For 14 crystals of space group Fm-3m, I calculated the band gaps with LDA as implemented in CP2K. The results are collected in the following table. The structures used here are those obtained from an earlier relaxation with r2SCAN. The mean atomic mass follows from the formula alone and is not a result of the calculations.

```
crystal     mean atomic mass (u)  band gap (eV)
RbLaV2O6                   42.23           0.00
AlCu3                      54.41           0.00
Cs2SnCl6                   66.36           2.44
K2SnI6                    106.48           0.00
Cs2SiF6                    45.32           6.95
La2TiNiO6                  48.04           0.76
Sc6In2O                    57.26           0.00
Tl2AgBiCl6                 93.83           1.38
K2SnF6                     34.54           5.29
NaLaTi2O6                  35.36           1.63
Cs3AlF6                    53.97           6.18
Na2CoF6                    24.32           0.00
ScZrAl6                    37.26           0.00
Cs2SnBr6                   95.99           1.20
```

In this table I see no clear relation between the band gap and the mean atomic mass. Averaged over the 4 crystals that contain fluorine, the band gap is 4.61 eV. For the remaining crystals, the mean is 0.74 eV.